# Survey of crystals of space group Immm that contain carbon: minimum optical phonon frequency, maximum zone-centre phonon frequency without LO shift and lattice parameter b

The table lists the minimum optical phonon frequency, maximum zone-centre phonon frequency without LO shift and lattice parameter b of 7 crystals of space group Immm that contain carbon, all calculated with SevenNet-0 in SevenNet 0.13.0.

| crystal | min. optical phonon at Γ (cm⁻¹) | max. phonon at Γ, no LO shift (cm⁻¹) | b (Å) |
|---|---|---|---|
| Ta2VC3 | 85.15 | 547 | 4.3771 |
| Ti5CN4 | 143.96 | 594 | 4.2696 |
| Ti2NbCN2 | 93.18 | 551 | 4.3620 |
| Hf3C2N | 101.93 | 568 | 4.6098 |
| Hf2TiC3 | 124.30 | 615 | 4.5652 |
| Ta2NbC3 | 64.71 | 533 | 4.4898 |
| Ta2CrC3 | 82.51 | 570 | 4.4087 |

Hf3C2N has the largest lattice parameter b in the table, 4.6098 Å, and Ti5CN4 has the smallest, at 4.2696 Å. Knowing the minimum optical phonon frequency of a crystal here says little about its lattice parameter b.